# On the defect formation energy and maximum shift of a host atom of oxygen interstitials

We calculated the defect formation energy and maximum shift of a host atom of 11 oxygen interstitials with PBEsol, running Quantum ESPRESSO, and the values are set out in the table below.

```
crystal	crystal structure	defect	defect formation energy (eV)	max. shift of a host atom (Å)
CaCl2	fluorite	O interstitial, cell of 25 atoms	0.66	0.71
VO2	P4_2/mnm	O interstitial, cell of 25 atoms	2.41	0.68
RuO2	rutile	O interstitial, cell of 25 atoms	4.61	0.68
LiCu3O2	R-3m	O interstitial, cell of 25 atoms	-0.20	0.61
Si2GeSn3	P3m1	O interstitial, cell of 25 atoms	-2.28	0.52
GaAlP2	R3m	O interstitial, +4.5% biaxial strain in the (0001) plane, cell of 29 atoms	-2.40	0.47
Mo3Si	Pm-3n	O interstitial, cell of 33 atoms	0.97	0.44
Sr2MnO4	I4/mmm	O interstitial, cell of 29 atoms	1.07	0.31
Ir	fcc	O interstitial, cell of 28 atoms	3.16	0.23
CoSi	P2_13	O interstitial, cell of 33 atoms	2.38	0.19
ZrHfMo2Si2	Pmc2_1	O interstitial, cell of 25 atoms	-2.56	0.17
```

The values of the maximum shift of a host atom were scattered without a clear pattern when set against the defect formation energy. Energies of the neutral defects were calculated for atoms exchanged with the pure elements.